Calculated minimum direct gaps of crystals that contain gallium

Calculated values (RPBE, Elk 10.4.9) of the minimum direct gaps are listed for 7 crystals that contain gallium. Structural relaxation was done separately, with PBE. No calculation is needed for the mean atomic mass, which follows from the formula.

```
crystal    structure  minimum direct gap (eV)  mean atomic mass (u)
YGaN2          P-4m2                    1.750                    47
Ga2AsP         P-4m2                    0.935                    61
Ga2AsP          P3m1                    0.819                    61
Ga2InP3         P3m1                    0.901                    58
GaAlN2         P-4m2                    2.698                    31
ScGaN2         P-4m2                    2.700                    36
GaAs     zinc blende                    0.274                    72
```

- Range of the minimum direct gap: from 0.274 eV for GaAs to 2.700 eV for ScGaN2.
- The mean atomic mass tends to be lower where the minimum direct gap is larger.
- An exception: the minimum direct gap of Ga2AsP (P-4m2) is larger than that of Ga2InP3 (0.935 eV against 0.901 eV), but its mean atomic mass is higher (61 u against 58 u).
- Mean minimum direct gap: 2.383 eV for the 3 crystals that contain nitrogen, 0.732 eV for the rest.